**Computed maximum atomic spin moment, formation energy and volume per atom of crystals of space group P3_121 that contain oxygen**

Tabulated are calculated maximum atomic spin moment, formation energy and volume per atom (PBE+U, VASP) for 10 crystals of space group P3_121 that contain oxygen. The mean atomic mass is not a calculated result but follows from the formula.

\begin{tabular}{lrrrr}
\hline
crystal & mean atomic mass (u) & max. spin moment of an atom (μB) & formation energy (eV/atom) & volume per atom (Å³) \\
\hline
GdSiBO5 & 34.52 & 6.8 & -3.378 & 10.99 \\
Li2EuSiO4 & 32.24 & 6.7 & -3.014 & 11.67 \\
MnBPO5 & 22.09 & 4.7 & -2.591 & 10.25 \\
MnBSbO5 & 33.44 & 4.7 & -2.018 & 12.09 \\
BaCoO2 & 57.07 & 2.5 & -2.155 & 17.05 \\
SrLi2CrO4 & 27.19 & 2.0 & -2.481 & 12.45 \\
CrSnBO5 & 32.69 & 1.1 & -2.019 & 13.29 \\
SrVBO5 & 28.67 & 0.0 & -2.880 & 13.34 \\
VGaO4 & 30.78 & 0.0 & -2.305 & 17.17 \\
CaVAlO5 & 24.75 & 0.0 & -2.970 & 14.35 \\
\hline
\end{tabular}

Crystals with a larger maximum atomic spin moment mostly have a smaller volume per atom. BaCoO2 and CrSnBO5 run against this trend. The maximum atomic spin moment of BaCoO2 is larger (2.5 μB against 1.1 μB), but its volume per atom is larger (17.05 Å³ against 13.29 Å³).